# Films with (001) faces compared by minimum direct gap, ionisation energy and electron affinity

This table covers 9 films with (001) faces. For each, it gives the minimum direct gap, ionisation energy and electron affinity, calculated with r2SCAN in VASP 6.6.1.

```
crystal,crystal structure,film,minimum direct gap (eV),ionisation energy (eV),electron affinity (eV)
Li4HN(001),I4_1/a,12.3 Å,1.4,2.43,1.2
YN(001),rock salt,9.7 Å,0.7,3.29,2.6
LiH(001),rock salt,10.1 Å,3.4,4.30,1.4
NaH(001),rock salt,9.6 Å,4.6,4.42,0.6
SrH2(001),Pnma,10.8 Å,3.7,4.58,1.1
AlN(001),–,"8 Å, Al at the surface",3.8,4.96,1.1
Si(001),diamond,"8.2 Å, H-capped",1.7,5.31,3.6
HfSe2(001),P2_1/c,9.9 Å,1.4,5.55,4.2
SnO2(001),P4_2/mnm,6.4 Å,1.4,7.18,5.8
```

The minimum direct gap is largest for NaH(001), at 4.6 eV, and smallest for YN(001), at 0.7 eV. The electron affinity largely runs against the minimum direct gap. Crystals with a larger minimum direct gap mostly show a smaller electron affinity. An exception is Si(001). Its minimum direct gap of 1.7 eV is larger than the 1.4 eV of Li4HN(001). Its electron affinity of 3.6 eV is larger than the 1.2 eV of Li4HN(001).